We calculate the band gaps of 6 crystals of space group Pmn2_1 with LDA, using FLEUR MaX-R8.1, and collect the values in the table below. Before these calculations, we relax all crystal structures with r2SCAN+rVV10. The calculations do not produce the mean atomic mass. It comes directly from the chemical formula.

<table>
<tr><th>crystal</th><th>band gap (eV)</th><th>mean atomic mass (u)</th></tr>
<tr><td>Ge2SeS</td><td>0.9</td><td>64</td></tr>
<tr><td>SnO</td><td>1.3</td><td>67</td></tr>
<tr><td>GeSnSe2</td><td>0.5</td><td>87</td></tr>
<tr><td>Ge2TeSe</td><td>0.4</td><td>88</td></tr>
<tr><td>Sn2TeSe</td><td>0.4</td><td>111</td></tr>
<tr><td>Pb2TeSe</td><td>0.4</td><td>155</td></tr>
</table>

Where the mean atomic mass is higher, the band gap is mostly smaller. SnO departs from this tendency: its mean atomic mass is higher than that of Ge2SeS (67 u against 64 u), yet its band gap is larger (1.3 eV against 0.9 eV). Averaged over the 3 crystals that contain tellurium, the band gap is 0.4 eV, compared with 0.9 eV for the rest.